The following table gathers 6 crystals of space group Amm2 that contain oxygen, together with their minimum direct gaps as calculated at the rSCAN level in Quantum ESPRESSO 7.5. The crystal structures used here had been relaxed beforehand with r2SCAN. Unlike the other columns, the mean atomic mass was not calculated but simply follows from the formula of each crystal.

\begin{tabular}{lrr}
\hline
crystal & minimum direct gap (eV) & mean atomic mass (u) \\
\hline
Sr3ZrHfTiO9 & 3.42 & 48 \\
Sr2HfTiO6 & 3.28 & 50 \\
BaTiO3 & 3.20 & 47 \\
K3Ta2NbB2O12 & 2.79 & 39 \\
Na3Ta2NbB2O12 & 2.67 & 37 \\
Zn3CdO4 & 0.74 & 47 \\
\hline
\end{tabular}

On the whole, the minimum direct gap rises along with the mean atomic mass: where the mean atomic mass is higher, the minimum direct gap is usually larger too. You can see an exception in Zn3CdO4 and K3Ta2NbB2O12: Zn3CdO4 has the higher mean atomic mass of the two, 47 u compared with 39 u, and still its minimum direct gap (0.74 eV) is smaller than that of K3Ta2NbB2O12 (2.79 eV).

Averaged over the 3 crystals that contain titanium, the minimum direct gap comes to 3.30 eV, compared with 2.07 eV for the rest of the table. The minimum direct gap ranges from 0.74 eV for Zn3CdO4 up to 3.42 eV for Sr3ZrHfTiO9. These results do not establish that every crystal listed can be made, and some of them exist only on paper.